Computed surface energy, mean nearest-neighbour distance and ionisation energy for films that contain selenium

The table lists the surface energy, mean nearest-neighbour distance and ionisation energy of 14 films that contain selenium, calculated with r2SCAN in the unnamed code.

```
crystal             crystal structure    film  surface energy (J/m²)  mean nearest-neighbour distance (Å)  ionisation energy (eV)
Ag2SeO4(001)                     Fddd  15.7 Å                    0.4                                1.858                     6.5
Be3CdSeS3(11-20)                  R3m   3.6 Å                    0.2                                2.084                     6.7
BeSe(110)                 zinc blende  20.1 Å                    0.6                                2.212                     6.2
RuPSe(010)                     P2_1/c  11.8 Å                    1.3                                2.340                     4.9
Al2CuAsSe2(100)                 I-4m2   3.9 Å                    0.5                                2.359                     4.9
ZnSe(11-20)                  wurtzite   6.1 Å                    0.4                                2.396                     6.2
Mg2Zn3TeSe4(11-20)                R3m   6.2 Å                    0.4                                2.465                     6.0
PdSe2(100)                       Pa-3   6.3 Å                    0.2                                2.468                     5.3
Cd5SeS4(11-20)                    R3m   6.3 Å                    0.5                                2.499                     6.1
SnSeS(110)                       Imma   5.3 Å                    0.3                                2.521                     5.9
CdSe(10-10)                  wurtzite  11.4 Å                    0.3                                2.602                     6.0
ScInSe2(11-20)                    R3m   7.6 Å                    0.5                                2.637                     4.8
Sc2GeTe3Se(010)                  Imm2  11.6 Å                    0.3                                2.697                     4.7
Sr5TeSe4(100)                    I4/m  19.9 Å                    0.5                                3.080                     4.6
```

In general, the mean nearest-neighbour distance is smaller where the ionisation energy is higher. Cd5SeS4(11-20) does not follow this tendency: its ionisation energy is higher than that of RuPSe(010) (6.1 eV compared with 4.9 eV), yet its mean nearest-neighbour distance is larger (2.499 Å compared with 2.340 Å). The 3 crystals that contain cadmium have a mean ionisation energy of 6.3 eV. For the others, the mean is 5.5 eV.